### Effective electron mass, effective hole mass and band gap for a set of crystals that contain boron

The data set covers 10 crystals that contain boron. For each of them it gives the effective electron mass, effective hole mass and band gap, calculated with r2SCAN using GPAW 26.7.0. Before these calculations, the crystal structures had been relaxed with PBEsol.

| crystal | electron mass (mₑ) | hole mass (mₑ) | band gap (eV) |
|---|---|---|---|
| Al3In2BN6 (P1) | 0.307 | 1.7 | 2.73 |
| AlBAsN (P3m1) | 0.261 | 0.3 | 0.80 |
| B6Sb (R-3m) | 0.216 | 0.5 | 2.29 |
| GaBP2 (P-4m2) | 0.255 | 0.2 | 0.63 |
| LuBO3 (R-3c) | 0.466 | 1.3 | 5.80 |
| InBN2 (P3m1) | 0.200 | 0.4 | 1.09 |
| Al2GaBN4 (Pm) | 0.350 | 0.7 | 4.32 |
| B12SbP (R3m) | 0.334 | 0.6 | 2.80 |
| GaInBP3 (P3m1) | 0.170 | 0.2 | 0.41 |
| AlBP2 (R3m) | 0.324 | 0.3 | 0.72 |

- A larger effective hole mass usually goes with a larger band gap in this table, with some exceptions.
- For Al3In2BN6 and Al2GaBN4 the tendency is reversed: effective hole mass 1.7 mₑ against 0.7 mₑ, band gap 2.73 eV against 4.32 eV, so Al3In2BN6 has the larger effective hole mass but the smaller band gap.
- The largest band gap in the table belongs to LuBO3, at 5.80 eV, and the smallest to GaInBP3, at 0.41 eV.
- Averaged over the 4 crystals that contain phosphorus, the band gap is 1.14 eV, against 2.84 eV for the rest.